For 17 films that contain magnesium, we worked out the density of states near the Fermi level and work function. The method was PBE, and the program was VASP. The table shows the values.

```
crystal	crystal structure	film	DOS within 0.2 eV of the Fermi level (states/eV per atom)	work function (eV)
Mg4Hg2Sn3(111)	–	12 Å, Hg at the surface	0.154	4.13
Li2MgAu2Sn(10-10)	–	8 Å, Mg at the surface	0.363	3.98
Mg2Ag15Pd3(100)	–	10 Å, Mg at the surface	0.367	3.96
Mg4In2Sn3(111)	–	12 Å, In at the surface	0.432	3.96
MgIn5(10-10)	–	10 Å, In at the surface	0.487	3.94
Mg4CdPb(110)	–	10 Å, Cd at the surface	0.539	3.77
Li3Mg2(110)	–	9 Å, Li at the surface	0.553	3.24
Mg2Zn(10-10)	P-62m	4.6 Å	0.561	3.72
MgPtSb(110)	half-Heusler	4.5 Å	0.619	4.19
MgHfPd(110)	–	10 Å, Mg at the surface	0.627	3.86
MgNiBi(110)	half-Heusler	4.4 Å	0.802	4.00
CaLiMg2(11-20)	–	7 Å, Li at the surface	0.873	3.25
BaSr2CaMg4(010)	–	8 Å, Ca at the surface	0.892	2.59
CaMg(100)	Cmmm	7.8 Å	0.958	2.99
LaMg(110)	CsCl type	16.8 Å	1.108	3.20
YMg(110)	CsCl type	10.8 Å	1.335	3.56
CaLaMg2(11-20)	–	7 Å, La at the surface	1.461	2.70
```

There is a trend in the table. Crystals with a higher density of states near the Fermi level tend to have a smaller work function. An exception is MgNiBi(110). Its density of states near the Fermi level is higher than that of Mg4CdPb(110), at 0.802 states/eV per atom against 0.539 states/eV per atom. Its work function is larger, though, at 4.00 eV against 3.77 eV.